# Work function and density of states near the Fermi level in a set of films with (11-20) faces

All of the numbers in the following table come from calculations with PBE, run in CP2K 2026.2. They give the work function and density of states near the Fermi level of 11 films with (11-20) faces. It is important to know that the atomic positions and cell shapes came from an earlier relaxation with PBEsol.

| crystal | crystal structure | film | work function (eV) | DOS within 0.2 eV of the Fermi level (states/eV per atom) |
|---|---|---|---|---|
| Ga2CuSiN4(11-20) | P-6m2 | 4.8 Å | 5.253 | 0.366 |
| CrSb(11-20) | NiAs type | 3.9 Å | 5.047 | 0.394 |
| WN(11-20) | WC type | 7.1 Å | 4.597 | 0.591 |
| Ag(11-20) | hcp | 7.2 Å | 4.275 | 0.280 |
| TaN(11-20) | WC type | 4.4 Å | 4.204 | 1.057 |
| TaNbC2(11-20) | R-3m | 9.4 Å | 4.038 | 0.370 |
| V2SiC(11-20) | R-3m | 7.2 Å | 3.946 | 0.901 |
| ZrMoN2(11-20) | P-6m2 | 7.3 Å | 3.800 | 0.612 |
| HfTiN2(11-20) | P-6m2 | 6.1 Å | 3.581 | 0.647 |
| ZrTiN2(11-20) | P-6m2 | 9.1 Å | 3.469 | 0.523 |
| CaGe2(11-20) | P6_3mc | 4.0 Å | 3.280 | 0.323 |

- If we sort the table by density of states near the Fermi level, TaN(11-20) comes out on top with 1.057 states/eV per atom, and Ag(11-20) sits at the bottom with 0.280 states/eV per atom.
- Knowing the density of states near the Fermi level of a crystal in this table does not tell us much about its work function, since the two show no clear relation here.
- Two crystals can be alike in one property and quite different in another. Ga2CuSiN4(11-20) and TaNbC2(11-20) have nearly the same density of states near the Fermi level, 0.366 states/eV per atom and 0.370 states/eV per atom, but their work function differs clearly, at 5.253 eV and 4.038 eV.